Below are 8 crystals of four elements with their density of states near the Fermi level, formation energy and volume per atom. The values come from calculations with rev-vdW-DF2, run in VASP. The mean atomic mass was not calculated with the other values. It is taken from the formula.

```
crystal	DOS within 0.2 eV of the Fermi level (states/eV per atom)	formation energy (eV/atom)	volume per atom (Å³)	mean atomic mass (u)
ZrGe2PbTe5 (P3m1)	0.2	-0.38	30.3	120.2
HfTaSe2S2 (P2/m)	0.3	-1.24	21.8	96.9
AlAgSb2Se5 (P3m1)	0.2	-0.35	23.7	85.9
TiW2Se3S3 (P3m1)	0.4	-0.75	19.3	83.2
GaAgSeS (R3m)	0.4	-0.13	20.7	72.2
MnGeSeS (Pmn2_1)	0.2	-0.32	19.8	59.6
HfZnGa2O6 (P-6m2)	0.1	-2.04	11.8	47.9
MoSiSnO6 (R3)	0.4	-2.02	11.4	37.6
```

Most pairs of crystals follow one pattern. The one with the larger volume per atom also has the higher mean atomic mass. One exception is AlAgSb2Se5 against HfTaSe2S2. AlAgSb2Se5 has the larger volume per atom (23.7 Å³ against 21.8 Å³), but its mean atomic mass is lower: 85.9 u against 96.9 u.